Listed here are 6 crystals of space group Cmcm together with their lattice parameter a and lattice parameter b, which were obtained from PBEsol+U calculations in SIESTA 5.4.2. No calculation is involved in the mean atomic mass, which follows from the composition given by the formula.

| crystal | mean atomic mass (u) | a (Å) | b (Å) |
|---|---|---|---|
| MgWO4 | 45 | 5.7821 | 8.63 |
| MgMoO4 | 31 | 5.7536 | 8.61 |
| MgCrO4 | 23 | 5.4928 | 8.32 |
| MgSeO4 | 28 | 5.4864 | 8.18 |
| MgSO4 | 20 | 5.1996 | 7.87 |
| CoSO4 | 26 | 5.1984 | 7.85 |

Across the table, the lattice parameter b ranges from 7.85 Å for CoSO4 to 8.63 Å for MgWO4. Sorting the crystals by lattice parameter a gives exactly the same order as sorting them by lattice parameter b. Along the series MgCrO4 8.32 Å, MgMoO4 8.61 Å, MgWO4 8.63 Å, where one element moves down its group, the lattice parameter b increases at each step.